**Computed substitution energy and distance to the site's neighbours of selected point defects in crystals that contain germanium**

This entry collects calculated values of the substitution energy and distance to the site's neighbours for 12 point defects in crystals that contain germanium. All calculations were carried out in MACE at the MACE-MPA-0+D3(BJ) level.

| crystal | crystal structure | defect | substitution energy (eV) | mean distance to neighbours (Å) |
|---|---|---|---|---|
| CdGeAs2 | I-42d | Ga-doped, cell of 32 atoms | -0.4 | 2.4511 |
| Si3Ge3N8 | C2 | C-doped, cell of 28 atoms | 2.5 | 1.8389 |
| MgGeP2 | Pna2_1 | Ga-doped, cell of 32 atoms | -0.4 | 2.3472 |
| GeSnN2 | Ima2 | In-doped, cell of 32 atoms | 0.2 | 2.3153 |
| Si2GeN4 | Cc | O-doped, cell of 28 atoms | -1.8 | 1.8677 |
| SiGeO4 | C222_1 | Ga-doped, cell of 24 atoms | 1.2 | 1.8297 |
| SiGe5N8 | Pm | S-doped, cell of 28 atoms | 1.7 | 2.1934 |
| HfGeO4 | I4_1/a | In-doped, cell of 24 atoms | 2.3 | 2.0478 |
| MgTiAu2Ge2 | R3m | Si-doped, cell of 24 atoms | 0.0 | 2.8609 |
| Ge3N4 | P6_3/m | O-doped, cell of 28 atoms | -1.7 | 1.9372 |
| GeP | – | Te-doped, sheet, cell of 36 atoms | -0.1 | 2.7126 |
| CdCu2GeSe4 | I-42m | Sb-doped, cell of 32 atoms | 1.3 | 2.5908 |

The distance to the site's neighbours ranges from 1.8297 Å for Ga-doped SiGeO4 to 2.8609 Å for Si-doped MgTiAu2Ge2. Comparing the distance to the site's neighbours with the substitution energy across the table reveals no evident trend. The energies listed apply to neutral defects, where atoms are exchanged with the pure elements.